# Computed elastic constant C12, elastic constant C13 and volume per atom of crystals of four elements

Below are the elastic constant C12, elastic constant C13 and volume per atom of 13 crystals of four elements. All values come from PET-OMat-S calculations run in UPET. Not every crystal here is known to be makeable. Some exist only on paper, and calculations of this kind do not settle the question.

```
crystal,structure,C12 (GPa),C13 (GPa),volume per atom (Å³)
Ga2In3Sb4As,R3m,27.1,20.88,32.53
Cd5TeSe2S2,I-4m2,26.1,38.79,29.52
Ga3AsPN,P3m1,54.1,45.31,18.62
LaYAl4Rh6,P6/mmm,68.3,100.89,17.38
LaZnNi2Si,I4mm,54.0,84.53,16.99
Ba2LaVO6,I4/m,94.2,81.57,15.62
Ti2Ta2Al5Ni,P4mm,52.5,107.38,15.60
Ga3InBi2N6,P31m,66.8,69.31,15.34
Hf4BS2N,P-3m1,91.0,93.19,15.19
Li2ScTaRh4,R-3m,108.7,99.29,14.62
Co2NiPtAs2,P-62m,248.5,138.91,13.34
Al4CoRh2Ru,P4mm,119.9,120.05,13.07
Ta2Nb3V2C7,R3m,168.4,187.67,10.71
```

The volume per atom ranges from 10.71 Å³ for Ta2Nb3V2C7 to 32.53 Å³ for Ga2In3Sb4As. Ranked by volume per atom, the crystals largely fall in the reverse order in elastic constant C12, but the match is not exact. Compare LaYAl4Rh6 and Ti2Ta2Al5Ni: the volume per atom is 17.38 Å³ for LaYAl4Rh6 and 15.60 Å³ for Ti2Ta2Al5Ni, so LaYAl4Rh6 has the larger volume per atom. Its elastic constant C12 is nevertheless higher, at 68.3 GPa against 52.5 GPa.